**Net spin moments per atom of crystals of space group Cmcm that contain oxygen: Calculated Values**

This table covers 7 crystals of space group Cmcm that contain oxygen. Their net spin moments per atom come from r2SCAN calculations run in VASP. The crystal structures were relaxed beforehand with PBE+U. Unlike the other columns, the mean atomic mass follows directly from the formula.

| crystal | net moment per atom (μB) | mean atomic mass (u) |
|---|---|---|
| MgVMnO4 | 0.57 | 28 |
| LiNiGeO4 | 0.14 | 29 |
| Na3CoNiO4 | 0.22 | 28 |
| MnFe2O5 | 1.62 | 31 |
| Cr2HgO5 | 0.00 | 48 |
| Rb3VSi2O7 | 0.16 | 37 |
| VInCo2O6 | 0.00 | 38 |

Crystals with a larger net spin moment per atom mostly have a lower mean atomic mass. Compare MnFe2O5 with Na3CoNiO4: the net spin moment per atom is 1.62 μB against 0.22 μB, while the mean atomic mass is 31 u against 28 u, so MnFe2O5 has the higher mean atomic mass despite the larger net spin moment per atom.